Using LAMMPS, EAM calculations were carried out for 10 films with (010) faces. The table holds their calculated mean nearest-neighbour distance and surface energy.

| crystal | crystal structure | film | mean nearest-neighbour distance (Å) | surface energy (J/m²) |
|---|---|---|---|---|
| CoCu5Pt(010) | Cm | 3.9 Å | 2.4917 | 2.17 |
| CoCuAg(010) | P2_1/m | 5.4 Å | 2.5137 | 1.44 |
| W3Mo(010) | P2_1/m | 4.4 Å | 2.6920 | 2.45 |
| TaWMo3(010) | Cm | 6.7 Å | 2.7124 | 2.24 |
| AgMo4(010) | Fmmm | 8.8 Å | 2.7195 | 1.81 |
| TaMo4(010) | Fmmm | 8.9 Å | 2.7215 | 2.14 |
| TaW2Mo(010) | Cmm2 | 6.8 Å | 2.7331 | 2.33 |
| TaMo5(010) | Cmmm | 6.7 Å | 2.7338 | 2.08 |
| TaW(010) | Cmme | 11.5 Å | 2.7588 | 2.24 |
| ZrTa(010) | Cmmm | 9.5 Å | 2.9010 | 1.59 |

No clear relation between the mean nearest-neighbour distance and the surface energy appeared in this table. For AgMo4(010) the mean nearest-neighbour distance was 2.7195 Å and the surface energy 1.81 J/m². For TaW2Mo(010) the mean nearest-neighbour distance was close, at 2.7331 Å, but the surface energy was 2.33 J/m².